Crystals that contain selenium and their calculated effective hole mass and band gap

The table below gives the effective hole mass and band gap of 14 crystals that contain selenium, as calculated with LDA in SIESTA. These calculations start from structures that had been relaxed with r2SCAN+D3(BJ).

```
crystal     structure  hole mass (mₑ)  band gap (eV)
Ga6Te4SeS          Cm             0.4            0.9
H5SeC9ClO         P-1             5.6            1.1
Hg4Se3S            Cm             0.7            1.0
Mo4Se3S5           Cm             0.8            0.8
SnSeS              Cm             0.4            0.7
WMoSe2S2           Pm             0.9            0.8
Hf4TeSe3S4         P1             0.3            0.3
Ga2TeSe            Cm             0.4            1.0
In2Se3           Pnma             0.6            0.7
W4Te3Se5           Cm             1.0            0.9
InSe             C2/m             0.3            0.9
Zr2Hf3SeS9         Cm             0.7            0.6
W5Se4S6            Cm             0.7            1.0
Mo2TeSe3         Imm2             1.1            0.7
```

Within this set of crystals, the band gap shows no evident dependence on the effective hole mass.